## Distance to the site's neighbours, change in volume per atom and density of states near the Fermi level computed for point defects in crystals that contain boron

For 7 point defects in crystals that contain boron we calculated the distance to the site's neighbours, change in volume per atom and density of states near the Fermi level with LAK, using VASP 6.6.1, and the results are collected in the table below.

| crystal | crystal structure | defect | mean distance to neighbours (Å) | change in volume (%) | DOS within 0.4 eV of the Fermi level (states/eV per atom) |
|---|---|---|---|---|---|
| MoB2 | P6/mmm | O-doped, cell of 24 atoms | 1.8100 | 2.1 | 0.4 |
| VB2 | P6/mmm | P-doped, cell of 24 atoms | 1.8621 | 3.9 | 0.4 |
| OsB2 | Pmmn | P-doped, cell of 24 atoms | 2.1088 | 3.9 | 0.2 |
| LaAl2Ru2B | P4/mmm | Cu-doped, cell of 24 atoms | 2.1089 | −0.1 | 0.4 |
| YRu3B2 | P6/mmm | 25% C | 2.1734 | −1.1 | 0.6 |
| TaB2 | P6/mmm | Hf-doped, +0.75% biaxial strain in the (0001) plane, cell of 24 atoms | 2.4700 | 0.5 | 0.3 |
| ScRh3B | Pm-3m | 25% Ti | 2.8773 | −0.9 | 0.5 |

On the whole, crystals with a larger distance to the site's neighbours tend to have a smaller change in volume per atom, although the trend is not without exceptions. P-doped OsB2 and O-doped MoB2 run against this tendency. Although the distance to the site's neighbours of P-doped OsB2 is larger, 2.1088 Å as against 1.8100 Å, its change in volume per atom (3.9 %) is larger than that of O-doped MoB2 (2.1 %).